Values of gap between filled and empty levels and maximum atomic spin moment for point defects in crystals that contain aluminium

The 18 point defects in crystals that contain aluminium below are listed with their gap between filled and empty levels and maximum atomic spin moment, computed by r2SCAN in VASP 6.6.1.

```
crystal    crystal structure                                                     defect  gap between filled and empty levels (eV)  max. spin moment of an atom (μB)
Al2SiO5                  P-1                 Al vacancy (site 3 of 4), cell of 31 atoms                                     0.000                             0.459
Al2GaN3                   Cm                  N vacancy (site 1 of 6), cell of 35 atoms                                     0.308                             0.157
Al2O3                   C2/m                 Al vacancy (4-fold site), cell of 29 atoms                                     0.565                             0.714
AlGaIn6N8               P3m1                           N interstitial, cell of 33 atoms                                     0.000                             0.447
AlGaAsP                  R3m                                 Fe-doped, cell of 28 atoms                                     0.473                             3.571
Y3Sc2AlN6               P3m1                                                    5.56% C                                     0.000                             0.296
AlAs             zinc blende                        Al-on-As antisite, cell of 54 atoms                                     0.000                             0.180
Al5AsP4                 Imm2        Al vacancy (next to 1 As and 3 P), cell of 29 atoms                                     0.211                             0.310
Al2GaB3N6               P3m1                                 Ge-doped, cell of 48 atoms                                     0.000                             0.136
AlN                 wurtzite                                 Ge-doped, cell of 36 atoms                                     0.224                             0.217
Al4Bi2O9                Pbam                                 Cd-doped, cell of 30 atoms                                     0.000                             0.171
CaAl2O4               P2_1/m                                                    3.12% P                                     1.457                             0.354
Al3GaO6                   R3                                                   8.33% Sn                                     0.305                             0.347
ScAlN2                    Cm                 Sc vacancy (site 2 of 3), cell of 35 atoms                                     0.000                             0.405
YAlO3                   Pnma                               Al vacancy, cell of 39 atoms                                     0.000                             0.450
ScAl2GaN4                 Pm  N vacancy (next to 1 Al, 2 Ga and 1 Sc), cell of 31 atoms                                     0.404                             0.160
Al2SiGeO7                 Cm                                 Fe-doped, cell of 44 atoms                                     0.695                             3.194
Al2Ru                   Fddd                                                   12.5% Mn                                     0.000                             2.082
```

The maximum atomic spin moment is largest for Fe-doped AlGaAsP and smallest for Ge-doped Al2GaB3N6, at 3.571 μB and 0.136 μB respectively. The data show no systematic dependence of maximum atomic spin moment on gap between filled and empty levels.